This table lists the maximum zone-centre phonon frequency without LO shift, density, minimum optical phonon frequency and lattice parameter a of 6 crystals of space group P-6m2 that contain sulfur. All values were calculated with r2SCAN+D3(BJ)-ATM in the unnamed plane-wave code.

| crystal | max. phonon at Γ, no LO shift (cm⁻¹) | density (g/cm³) | min. optical phonon at Γ (cm⁻¹) | a (Å) |
|---|---|---|---|---|
| GaInS2 | 339.07 | 4.28 | 20 | 3.7227 |
| NbWS4 | 420.57 | 5.94 | 24 | 3.2521 |
| WMoSe2S2 | 428.97 | 7.15 | 23 | 3.2337 |
| NbMoS4 | 452.44 | 4.65 | 26 | 3.2557 |
| TaMoS4 | 454.49 | 5.93 | 24 | 3.2519 |
| WMoS4 | 472.95 | 6.21 | 27 | 3.1722 |

- The largest lattice parameter a belongs to GaInS2 (3.7227 Å). The smallest lattice parameter a belongs to WMoS4 (3.1722 Å).
- Crystals with a higher density tend to have a smaller lattice parameter a.
- Take NbWS4 and TaMoS4. The density of NbWS4 is higher, 5.94 g/cm³ against 5.93 g/cm³. But its lattice parameter a is larger, 3.2521 Å against 3.2519 Å.
- The mean lattice parameter a is 3.2193 Å for the 3 crystals that contain tungsten. It is 3.4101 Å for all the others.